## Strontium-doped crystals: change in volume per atom, substitution energy and density of states near the Fermi level

The change in volume per atom, substitution energy and density of states near the Fermi level shown here for 9 strontium-doped crystals come from PBEsol calculations run in the unnamed code.

```
crystal,crystal structure,defect,change in volume (%),substitution energy (eV),DOS within 0.4 eV of the Fermi level (states/eV per atom)
BaPtSi3,I4mm,"Sr-doped, cell of 25 atoms",-1.027,-0.110,0.31
La3Ag4Sn4,Immm,"Sr-doped, cell of 33 atoms",0.441,0.577,0.32
CaAl2Ni3,P6/mmm,"Sr-doped, cell of 36 atoms",0.882,0.482,0.46
KHg2,Imma,"Sr-doped, cell of 24 atoms",-1.711,-0.693,0.50
LaInPd2,P6_3/mmc,"Sr-doped, cell of 32 atoms",0.287,0.733,0.52
ScCu2N2Cl,P-6m2,"Sr-doped, cell of 24 atoms",3.803,3.580,0.78
YMgAg,P-62m,"Sr-doped, cell of 27 atoms",1.712,0.418,0.83
CaPd5,P6/mmm,"Sr-doped, +1.6% biaxial strain in the (0001) plane, cell of 36 atoms",0.123,-0.089,0.84
Th5Bi3,P6_3/mcm,"Sr-doped, cell of 32 atoms",0.124,0.149,1.20
```

- With 3.803 %, Sr-doped ScCu2N2Cl has the largest change in volume per atom listed, while Sr-doped KHg2 has the smallest at -1.711 %.
- The table shows a tendency for a larger change in volume per atom to go along with a higher substitution energy.
- One exception is Sr-doped YMgAg: its change in volume per atom is larger than that of Sr-doped LaInPd2 (1.712 % against 0.287 %), yet its substitution energy is lower (0.418 eV against 0.733 eV).

For the defect energies, the defects are neutral and the reference for exchanged atoms is the pure elements.